For 6 sheets that contain molybdenum, the band gap, effective hole mass, mean nearest-neighbour distance and energy above the bulk were calculated with PBE+D3(BJ), using VASP. The results are given in the following table.

\begin{tabular}{lrrrrr}
\hline
crystal & form & band gap (eV) & hole mass (mₑ) & mean nearest-neighbour distance (Å) & energy above the bulk (J/m²) \\
\hline
MoS2 & single layer & 1.786 & 0.58 & 2.4019 & 0.5 \\
W2MoS6 & 2 layers & 1.305 & 1.06 & 2.4042 & 0.6 \\
W3MoTeS7 & 2 layers & 1.087 & 1.20 & 2.4276 & 0.6 \\
WMo2Se4S2 & 2 layers & 1.195 & 1.16 & 2.4711 & 0.6 \\
WMoSe3S & single layer & 1.532 & 0.54 & 2.4705 & 0.6 \\
W2MoTeS5 & 2 layers & 1.047 & 1.35 & 2.4354 & 0.6 \\
\hline
\end{tabular}

The data indicate that a smaller effective hole mass is usually found alongside a larger band gap. Compared with WMoSe3S, MoS2 has a larger band gap, 1.786 eV against 1.532 eV. Its effective hole mass, however, is larger: 0.58 mₑ against 0.54 mₑ. Of all entries, MoS2 has the largest band gap (1.786 eV) and W2MoTeS5 the smallest (1.047 eV).